A table of volume per atom, density and formation energy for crystals of three elements

Here we look at 17 crystals of three elements. Their volume per atom, density and formation energy, given in the table, come from calculations with PET-OMAD-S carried out in UPET. Only the mean atomic mass does not stem from the calculations, since the formula already determines it.

| crystal | structure | volume per atom (Å³) | density (g/cm³) | mean atomic mass (u) | formation energy (eV/atom) |
|---|---|---|---|---|---|
| LiSi2N3 | Cmc2_1 | 9.7 | 2.986 | 17.52 | −1.28 |
| Ta2Nb3N5 | R-3m | 10.5 | 11.248 | 71.07 | −1.16 |
| CaPbH4 | Pmn2_1 | 12.4 | 5.599 | 41.88 | −0.09 |
| Y2GaN3 | P-3m1 | 12.6 | 6.356 | 48.26 | −1.24 |
| IrRuSi2 | P4/mmm | 12.7 | 11.411 | 87.36 | −0.55 |
| Ru2SiGe | P-3m1 | 12.9 | 9.755 | 75.71 | −0.51 |
| Ta2VSi6 | C222 | 13.8 | 7.798 | 64.59 | −0.57 |
| GaIn2N3 | Cmc2_1 | 14.0 | 6.748 | 56.90 | −0.20 |
| Lu2MgC2 | P-3m1 | 14.7 | 8.997 | 79.65 | 0.05 |
| Zn2SeS | R-3m | 17.1 | 5.886 | 60.45 | −0.48 |
| MgZnAg | Cmcm | 17.2 | 6.353 | 65.85 | −0.01 |
| SrAl2Ga2 | Imm2 | 20.9 | 4.457 | 56.21 | −0.34 |
| CuAu3Sb4 | P2/m | 22.1 | 10.726 | 142.69 | −0.02 |
| CdSnAs2 | R-3m | 22.3 | 7.085 | 95.24 | −0.02 |
| Si3GeSn2 | I-4m2 | 24.9 | 4.379 | 65.72 | 0.12 |
| Cd4As2Se | P-6m2 | 28.8 | 5.581 | 96.92 | −0.10 |
| AlTlSb2 | P-4m2 | 32.6 | 6.050 | 118.72 | 0.04 |

There is a general tendency for the formation energy to be higher in crystals whose volume per atom is larger, even if not every pair follows it. A case that runs against it is Cd4As2Se, whose volume per atom of 28.8 Å³ exceeds the 14.7 Å³ of Lu2MgC2, while its formation energy of −0.10 eV/atom is lower than the value for Lu2MgC2, 0.05 eV/atom. Taking the 4 crystals that contain nitrogen as one group, we find a mean formation energy of −0.97 eV/atom, and for all other crystals −0.19 eV/atom.